## Calculated minimum direct gap, electron affinity and ionisation energy of films that contain lead

Listed below are 8 films that contain lead with their minimum direct gap, electron affinity and ionisation energy. All values were computed with LDA using CP2K 2026.2. The geometries come from an earlier relaxation with PBEsol.

| crystal | crystal structure | film | minimum direct gap (eV) | electron affinity (eV) | ionisation energy (eV) |
|---|---|---|---|---|---|
| PbSO3(001) | Pnma | 6.8 Å | 3.267 | 3.101 | 6.3 |
| ZrTiPb2O6(010) | Amm2 | 8.0 Å | 2.704 | 3.159 | 5.7 |
| PbSbAsO6(11-20) | P312 | 10.3 Å | 2.343 | 5.085 | 7.4 |
| Pb5Te2S3(11-20) | R-3m | 4.3 Å | 1.411 | 3.650 | 5.0 |
| SnPb2Se3(11-20) | P-3m1 | 4.3 Å | 1.291 | 3.712 | 4.9 |
| Pb5TeSeS3(11-20) | R3m | 6.4 Å | 0.724 | 4.241 | 4.8 |
| MgPbO3(11-20) | R3c | 8.1 Å | 0.689 | 6.478 | 7.1 |
| PbS(11-20) | NiAs type | 12.2 Å | 0.565 | 4.068 | 4.5 |

Crystals with a larger electron affinity tend to have a smaller minimum direct gap. An exception is PbSbAsO6(11-20). With a larger electron affinity than SnPb2Se3(11-20) (5.085 eV and 3.712 eV), it has the larger minimum direct gap (2.343 eV and 1.291 eV).

The 4 crystals that contain oxygen have a mean minimum direct gap of 2.251 eV, against 0.998 eV for the others. The largest minimum direct gap in the table belongs to PbSO3(001) (3.267 eV), the smallest to PbS(11-20) (0.565 eV).